## Table of volume per atom, density and effective electron mass for crystals that contain germanium

Here are the volume per atom, density and effective electron mass of 12 crystals that contain germanium, as obtained from LDA calculations with CP2K.

\begin{tabular}{lrrrr}
\hline
crystal & structure & volume per atom (Å³) & density (g/cm³) & electron mass (mₑ) \\
\hline
Si5GeP8 & Cc & 19.70 & 2.77 & 0.402 \\
Si14GeSn & P-4m2 & 20.39 & 2.98 & 0.265 \\
Na2GeO3 & Cmc2\_1 & 13.14 & 3.51 & 0.410 \\
Si7Ge5 & P3m1 & 20.42 & 3.79 & 0.258 \\
Mg2SiGeN4 & P2\_1 & 10.97 & 3.89 & 0.321 \\
Zn2SiGeP4 & Pc & 18.74 & 3.94 & 0.415 \\
GeSeS & Pc & 23.72 & 4.29 & 0.496 \\
SiGe3N4O2 & P1 & 12.83 & 4.32 & 0.411 \\
Ge3P2N2 & P2\_1/m & 16.12 & 4.53 & 0.295 \\
Ge3Sb2O9 & P6\_3/m & 14.12 & 5.09 & 1.147 \\
MgGeN2 & R-3m & 9.24 & 5.61 & 0.390 \\
MgZnGe2O6 & R3 & 9.58 & 5.74 & 0.283 \\
\hline
\end{tabular}

The effective electron mass ranges from 0.258 mₑ for Si7Ge5 up to 1.147 mₑ for Ge3Sb2O9. I could not find a consistent link between the density and the effective electron mass in these data. Split the table into the 4 crystals that contain oxygen and the others: the mean effective electron mass is 0.563 mₑ for the first group and 0.355 mₑ for the second.